The linear thermal expansion coefficient at 300 K, longitudinal speed of sound and effective electron mass of crystals of space group P-43m

The following table gives the calculated linear thermal expansion coefficient at 300 K, longitudinal speed of sound and effective electron mass of 8 crystals of space group P-43m. The calculations were carried out with PBEsol in VASP 6.6.1.

| crystal | linear thermal expansion at 300 K (×10⁻⁶/K) | longitudinal speed of sound (km/s) | electron mass (mₑ) |
|---|---|---|---|
| Cd4Te3Se | 4.68 | 3.30 | 0.048 |
| Zn3CdSe4 | 6.70 | 4.15 | 0.081 |
| Zn4Te3Se | 8.18 | 3.90 | 0.085 |
| Si3SnC4 | 2.84 | 9.34 | 0.603 |
| Al4SbP3 | 3.37 | 6.59 | 0.227 |
| Al3GaSb4 | 4.59 | 4.52 | 0.111 |
| Ga4AsP3 | 5.28 | 5.75 | 0.267 |
| Zn3CdTe4 | 7.45 | 3.60 | 0.077 |

The linear thermal expansion coefficient at 300 K tends to be smaller where the longitudinal speed of sound is higher. Comparison of Zn3CdSe4 with Cd4Te3Se shows a departure from this pattern. The longitudinal speed of sound of Zn3CdSe4 is higher (4.15 km/s compared with 3.30 km/s), whereas its linear thermal expansion coefficient at 300 K is larger (6.70 ×10⁻⁶/K compared with 4.68 ×10⁻⁶/K). The linear thermal expansion coefficient at 300 K ranges from 2.84 ×10⁻⁶/K for Si3SnC4 to 8.18 ×10⁻⁶/K for Zn4Te3Se.